For 18 films with (010) faces that contain oxygen, the mean nearest-neighbour distance and surface energy listed here were obtained from calculations with MACE-MPA-0+D3(BJ), carried out in MACE 0.3.16.

| crystal | crystal structure | film | mean nearest-neighbour distance (Å) | surface energy (J/m²) |
|---|---|---|---|---|
| NaNO2(010) | Imm2 | 11.0 Å | 1.54 | 0.555 |
| ZrO2(010) | P2_1/c | 7.8 Å | 2.04 | 2.576 |
| LaSbO4(010) | Pbcn | 12.9 Å | 2.04 | 1.327 |
| ScTaO4(010) | P2/c | 11.4 Å | 1.94 | 1.091 |
| Si2N2O(010) | Cmc2_1 | 11.1 Å | 1.65 | 2.243 |
| LiTaO3(010) | Cmcm | 11.3 Å | 1.90 | 2.865 |
| Nb2O5(010) | Pmmn | 12.9 Å | 1.89 | 0.908 |
| NaSc2AgO4(010) | C2/m | 6.4 Å | 2.05 | 1.510 |
| ZnCdO2(010) | Pmc2_1 | 6.1 Å | 1.99 | 0.926 |
| Al2SiGeO7(010) | Cm | 11.8 Å | 1.72 | 1.921 |
| TiSiO4(010) | Cmmm | 9.5 Å | 1.82 | 1.351 |
| Au2O3(010) | Fdd2 | 12.8 Å | 2.00 | 1.289 |
| In2O3(010) | Pbcn | 5.6 Å | 2.11 | 1.524 |
| TaInO4(010) | P2/c | 17.4 Å | 1.97 | 1.075 |
| TaNO(010) | P2_1/c | 7.6 Å | 1.96 | 3.123 |
| Mg5ZnO6(010) | Cmmm | 6.3 Å | 2.11 | 1.231 |
| LaTaO4(010) | C2/c | 11.4 Å | 1.97 | 1.353 |
| SiGeO4(010) | Cmmm | 12.3 Å | 1.81 | 1.385 |

The values of the mean nearest-neighbour distance and those of the surface energy vary independently of one another, as far as this table shows. Although the mean nearest-neighbour distance of TaInO4(010) (1.97 Å) is close to that of TaNO(010) (1.96 Å), their surface energies differ markedly: 1.075 J/m² against 3.123 J/m².